Densities of states near the Fermi level calculated for crystals that contain carbon

For 16 crystals that contain carbon we have calculated the densities of states near the Fermi level with optB86b-vdW, using VASP, and the results are collected in the following table. Before these calculations were made, the structures were relaxed with PBE, a different method. The mean atomic mass needs no calculation of this kind, since the formula determines it.

```
crystal,DOS within 0.2 eV of the Fermi level (states/eV per atom),mean atomic mass (u)
Li6SeC (P-6m2),0.10,16.6
TiV2Si2C5 (R3m),0.48,26.6
Si2GeC (P3m1),0.13,35.2
RuBC (P6_3mc),0.58,41.3
Ga2CO (P3m1),0.13,41.9
TiNb4CN4 (R3m),0.46,48.8
TiW2Si2C5 (R3m),0.42,53.2
LuNi2B2C (I4/mmm),0.50,54.3
SnGeSiC (Pmm2),0.37,57.9
Cd3Ge3B2C2 (P-6m2),0.33,60.1
In2CO (P3m1),0.20,64.4
IrBC (P6_3mc),0.44,71.7
TaNbC2 (R-3m),0.35,74.5
Ta4C5 (I4/m),0.38,87.1
Tl2CO (P3m1),0.23,109.2
Ta6C2N (P312),0.32,124.9
```

The highest density of states near the Fermi level in the table belongs to RuBC (0.58 states/eV per atom), the lowest to Li6SeC (0.10 states/eV per atom). Between the mean atomic mass and the density of states near the Fermi level no clear relation can be seen in this table. Compare RuBC and Ga2CO, whose mean atomic mass values, 41.3 u and 41.9 u, nearly coincide. The density of states near the Fermi level is 0.58 states/eV per atom for RuBC and 0.13 states/eV per atom for Ga2CO, a clear difference. Consider the series Ga2CO 0.13 states/eV per atom, In2CO 0.20 states/eV per atom, Tl2CO 0.23 states/eV per atom. One element is replaced by the next one down its group, and each time the density of states near the Fermi level increases. Averaged over the 3 crystals that contain oxygen, the density of states near the Fermi level comes to 0.19 states/eV per atom, compared with 0.37 states/eV per atom for the rest.